Calculated c-axis product of resistivity and mean free path, c-axis Drude plasma energy and lattice parameter c for crystals of the NiAs type

The table below lists the c-axis product of resistivity and mean free path, c-axis Drude plasma energy and lattice parameter c of 12 crystals of the NiAs type, all calculated with PBEsol in the unnamed code.

\begin{tabular}{lrrr}
\hline
crystal & c-axis product of resistivity and mean free path (×10⁻¹⁶ Ω m²) & c-axis Drude plasma energy (eV) & c (Å) \\
\hline
WP & 7.03 & 7.2 & 6.4372 \\
VP & 12.77 & 3.7 & 6.2520 \\
HfS & 21.96 & 3.9 & 6.9955 \\
TiAl & 11.41 & 3.7 & 9.1999 \\
TaP & 19.77 & 3.4 & 6.6958 \\
ZrS & 19.28 & 3.7 & 7.0091 \\
TiS & 14.52 & 3.4 & 6.4071 \\
TiP & 8.37 & 4.6 & 5.9680 \\
PdSb & 10.36 & 6.6 & 5.5702 \\
PtSn & 16.22 & 5.7 & 5.4345 \\
LiAu & 7.81 & 8.4 & 5.3378 \\
NbC & 5.04 & 7.4 & 5.3015 \\
\hline
\end{tabular}

A higher c-axis Drude plasma energy tends to go with a smaller c-axis product of resistivity and mean free path, although not in every case. Comparing HfS and TiS shows an exception. The c-axis Drude plasma energy is higher for HfS (3.9 eV) than for TiS (3.4 eV). The c-axis product of resistivity and mean free path, however, is larger for HfS (21.96 ×10⁻¹⁶ Ω m²) than for TiS (14.52 ×10⁻¹⁶ Ω m²). The same happens with PtSn and TiAl: PtSn has the higher c-axis Drude plasma energy (5.7 eV vs 3.7 eV), while its c-axis product of resistivity and mean free path (16.22 ×10⁻¹⁶ Ω m²) is larger than that of TiAl (11.41 ×10⁻¹⁶ Ω m²). The 3 crystals that contain sulfur have a mean c-axis product of resistivity and mean free path of 18.59 ×10⁻¹⁶ Ω m², compared with 10.98 ×10⁻¹⁶ Ω m² for the rest. Of all the entries, HfS comes out with the largest c-axis product of resistivity and mean free path (21.96 ×10⁻¹⁶ Ω m²) and NbC with the smallest c-axis product of resistivity and mean free path (5.04 ×10⁻¹⁶ Ω m²). The c-axis product of resistivity and mean free path increases step by step along TiS 14.52 ×10⁻¹⁶ Ω m², ZrS 19.28 ×10⁻¹⁶ Ω m², HfS 21.96 ×10⁻¹⁶ Ω m², in which one element is replaced by the one below it in the same group.